Results for crystals of four elements: maximum atomic spin moments

The following table gives the maximum atomic spin moments of 9 crystals of four elements, as calculated in VASP 6.6.1 with r2SCAN. All calculations used structures that had been relaxed beforehand with PBE+U. The mean atomic mass column follows from the chemical formula and does not depend on the calculations. It should be kept in mind that some of these crystals exist only on paper. Calculations like these cannot show whether they can be made.

```
crystal       structure  max. spin moment of an atom (μB)  mean atomic mass (u)
K2Na6Ni5O10          Cm                               0.6                 29.11
VAgSbO4          P4_322                               1.7                 49.22
Rb2TiNi3F12        R-3m                               1.8                 34.60
LiYCr2O6         Pmn2_1                               2.1                 29.58
TiCoSbO6         P4_2nm                               3.1                 36.06
Rb2Fe2Bi2O7       P-3m1                               3.9                 62.51
Ca3Fe2Ge4O14       P321                               4.0                 32.45
BaMn2FeO6          C2/m                               4.1                 39.90
Mn2CrPO7             Cm                               4.2                 27.71
```

Of the crystals in the table, Mn2CrPO7 has the largest maximum atomic spin moment, at 4.2 μB, and K2Na6Ni5O10 has the smallest, at 0.6 μB. Knowing the mean atomic mass of a crystal in this table says little about its maximum atomic spin moment. Two crystals with nearly equal mean atomic mass are K2Na6Ni5O10 (29.11 u) and LiYCr2O6 (29.58 u). Their maximum atomic spin moment still differs clearly: 0.6 μB for K2Na6Ni5O10, 2.1 μB for LiYCr2O6.